The data set covers 7 aluminium vacancies in crystals that contain ruthenium. Their outward shift of the neighbours and density of states near the Fermi level are computed values, from r2SCAN calculations run in the unnamed code.

```
crystal      crystal structure                                                      defect  mean outward shift of neighbours (Å)  DOS within 0.4 eV of the Fermi level (states/eV per atom)
Al6CoRh2Ru3               Cmmm                 Al vacancy (14-fold site), cell of 35 atoms                                 -0.02                                                       0.56
AlRu                 CsCl type                                Al vacancy, cell of 31 atoms                                 -0.07                                                       0.79
Al6Co3NiRu2               Pmmm  Al vacancy (next to 6 Al, 4 Co and 4 Ru), cell of 23 atoms                                 -0.03                                                       0.59
Al3Rh2Ru                P4/mmm                 Al vacancy (14-fold site), cell of 23 atoms                                 -0.02                                                       0.48
Al2RuB6                   R-3m                                Al vacancy, cell of 35 atoms                                  0.02                                                       0.22
Al4RhRu3                 Im-3m                                Al vacancy, cell of 31 atoms                                 -0.05                                                       0.69
Al3Ru2                  I4/mmm        Al vacancy (next to 9 Al and 5 Ru), cell of 44 atoms                                 -0.04                                                       0.34
```

The Al vacancy in Al2RuB6 has the largest outward shift of the neighbours of all entries, at 0.02 Å. At the other end is the Al vacancy in AlRu, with -0.07 Å. Crystals with a higher density of states near the Fermi level generally have a smaller outward shift of the neighbours, although the pattern is not without exceptions. The Al vacancy in Al6CoRh2Ru3 and the Al vacancy in Al3Ru2 go against this tendency. The density of states near the Fermi level of the Al vacancy in Al6CoRh2Ru3 is higher (0.56 states/eV per atom compared with 0.34 states/eV per atom), but its outward shift of the neighbours, at -0.02 Å, is larger than the -0.04 Å of the Al vacancy in Al3Ru2.